Table of maximum gap near the Fermi level and substitution energy for antimony-doped crystals that contain oxygen

For 11 antimony-doped crystals that contain oxygen, maximum gap near the Fermi level and substitution energy were computed using r2SCAN in VASP, and the results are collected below.

```
crystal     crystal structure                      defect  max. gap near the Fermi level (eV)  substitution energy (eV)
MgTiO3                    R3c  Sb-doped, cell of 40 atoms                                 3.3                      6.60
Ba2TaBiO6                 R-3  Sb-doped, cell of 40 atoms                                 2.7                     -0.04
MgSiO3                   C2/c  Sb-doped, cell of 60 atoms                                 2.6                      6.85
SiGeO4                   Cmmm  Sb-doped, cell of 24 atoms                                 2.6                      3.96
ZrHfGe2O8                 I-4  Sb-doped, cell of 24 atoms                                 2.5                      2.89
Si3GeO8                    C2  Sb-doped, cell of 48 atoms                                 2.3                      6.77
MgSnO3                    R-3  Sb-doped, cell of 40 atoms                                 1.8                      6.94
Ba2ZnGe2O7            P-42_1m  Sb-doped, cell of 24 atoms                                 1.6                      2.55
MgZnO2                     Pm  Sb-doped, cell of 24 atoms                                 1.5                      6.20
CdGeO3                   R-3c  Sb-doped, cell of 40 atoms                                 1.4                      1.68
Ba2MgWO6                Fm-3m  Sb-doped, cell of 40 atoms                                 0.5                      7.13
```

The substitution energy ranges from -0.04 eV for Sb-doped Ba2TaBiO6 to 7.13 eV for Sb-doped Ba2MgWO6. Here the substitution energy gives no useful hint about the maximum gap near the Fermi level. Splitting the table, the 5 crystals that contain magnesium give a mean substitution energy of 6.74 eV, and the remaining ones 2.97 eV.

Defect energies are for neutral defects, with atoms exchanged with the pure elements.